The table lists the ionisation energy and minimum direct gap of 15 films that contain lead, calculated with HSE06@PBE in GPAW. Before these calculations, the structures had been relaxed with PBE.

| crystal | crystal structure | film | ionisation energy (eV) | minimum direct gap (eV) |
|---|---|---|---|---|
| SrPbF4(11-20) | R-3m | 4.2 Å | 7.87 | 6.7 |
| LiPbIO(010) | C2/m | 6.1 Å | 6.34 | 3.7 |
| PbSe(001) | rock salt | 12.4 Å | 4.78 | 1.4 |
| PbF2(001) | Pnma | 7.8 Å | 7.70 | 5.9 |
| MoPbO4(001) | I4_1/a | 12.3 Å | 8.10 | 4.2 |
| SnPbTeS(11-20) | R3m | 4.4 Å | 5.08 | 1.9 |
| Pb2SeS(110) | P4/mmm | 12.2 Å | 4.80 | 1.6 |
| PbSbBrO2(100) | I4mm | 3.9 Å | 6.44 | 3.5 |
| BaPbCl4(110) | – | 10 Å, Pb at the surface | 7.80 | 5.0 |
| CdPbTeSe(11-20) | R3m | 8.7 Å | 5.49 | 2.4 |
| Si5PbC6(10-10) | P31m | 4.8 Å | 5.87 | 1.3 |
| MgPbSeS(11-20) | R3m | 6.1 Å | 5.00 | 1.4 |
| BaPbSeS(11-20) | R3m | 4.5 Å | 4.80 | 3.1 |
| SnPbO2(11-20) | R3m | 5.7 Å | 4.86 | 1.9 |
| Ca2PbO4(010) | Pbam | 14.9 Å | 6.17 | 2.9 |

Crystals with a larger minimum direct gap generally have a higher ionisation energy as well. Contrary to this tendency, the ionisation energy of BaPbSeS(11-20) (4.80 eV) is lower than that of Si5PbC6(10-10) (5.87 eV), even though the minimum direct gap of BaPbSeS(11-20) (3.1 eV) is larger than that of Si5PbC6(10-10) (1.3 eV). The 5 crystals in the table that contain selenium differ in mean ionisation energy from the others: 4.97 eV compared with 6.62 eV.